Below are elastic constant C11, formation energy and maximum zone-centre phonon frequency without LO shift for 12 crystals that contain copper, as obtained from calculations with PET-OMat-S in UPET 0.3.1.

| crystal | structure | C11 (GPa) | formation energy (eV/atom) | max. phonon at Γ, no LO shift (cm⁻¹) |
|---|---|---|---|---|
| CuAgAuSn | F-43m | 74 | 0.0358 | 126.3 |
| MgCuBi | P4/nmm | 80 | −0.0446 | 196.4 |
| BaAl3Cu | I4mm | 95 | −0.2202 | 262.1 |
| LaCeCu4 | F-43m | 105 | −0.0579 | 175.8 |
| AlCu2Ag | F-43m | 120 | −0.0627 | 247.9 |
| InCoCu2 | P4mm | 128 | 0.1590 | 216.4 |
| InNiCu2 | P4/mmm | 162 | −0.0281 | 221.6 |
| CoCu3 | I4/mmm | 194 | 0.1674 | 259.7 |
| MnCuPt | P3m1 | 206 | −0.0533 | 251.4 |
| Co2CuAuSn2 | P-3m1 | 206 | 0.0737 | 211.5 |
| TiNi2Cu | R3m | 220 | 0.0250 | 285.1 |
| NiCu11 | P-6m2 | 225 | 0.0104 | 265.5 |

The maximum zone-centre phonon frequency without LO shift ranges from 126.3 cm⁻¹ for CuAgAuSn to 285.1 cm⁻¹ for TiNi2Cu. Crystals with a higher elastic constant C11 tend to have a higher maximum zone-centre phonon frequency without LO shift as well. Compared with BaAl3Cu, Co2CuAuSn2 has a higher elastic constant C11 (206 GPa against 95 GPa) but a lower maximum zone-centre phonon frequency without LO shift (211.5 cm⁻¹ against 262.1 cm⁻¹), contrary to the tendency. The mean maximum zone-centre phonon frequency without LO shift is 257.4 cm⁻¹ among the 3 crystals that contain nickel and 216.4 cm⁻¹ among the rest.